Calculated distance to the site's neighbours and change in volume per atom of point defects in crystals that contain tin

Calculations with PBEsol in Quantum ESPRESSO give the distance to the site's neighbours and change in volume per atom for each of the 12 point defects in crystals that contain tin in the table.

```
crystal     crystal structure                      defect  mean distance to neighbours (Å)  change in volume (%)
ZrTiPd2Sn2              P-4m2                      25% Cu                             2.65                  −1.7
SnSiO4                   Cmmm   N-doped, cell of 24 atoms                             1.78                   1.0
Ge3Sn2                     Cm                      25% In                             2.78                  −0.9
Si3Sn5                  P-43m  Al-doped, cell of 32 atoms                             2.65                   0.4
Ti2Sn                P6_3/mmc                    16.7% In                             2.91                   0.1
PtSnTe2S2                  Cm  Br-doped, cell of 24 atoms                             2.85                  −0.5
Mg2SiSnN4                 I-4                       25% S                             2.29                  17.8
Si5GeSn2                  R3m                      20% Ga                             2.62                   0.5
SnC                    P6_3mc  Sb-doped, cell of 32 atoms                             2.17                   0.5
SiSn3O8                  Cmmm   F-doped, cell of 24 atoms                             2.16                   3.3
Si2Sn                    P3m1                      25% Sb                             2.59                   0.2
TiSn3S8                  R-3m   P-doped, cell of 24 atoms                             2.59                   1.3
```

There is a general trend in the table. When the change in volume per atom is larger, the distance to the site's neighbours is in most cases smaller. The trend does not hold for Ti2Sn with 16.7% In and ZrTiPd2Sn2 with 25% Cu. Although Ti2Sn with 16.7% In has the larger change in volume per atom, 0.1 % compared with −1.7 %, its distance to the site's neighbours of 2.91 Å is larger than that of ZrTiPd2Sn2 with 25% Cu, 2.65 Å.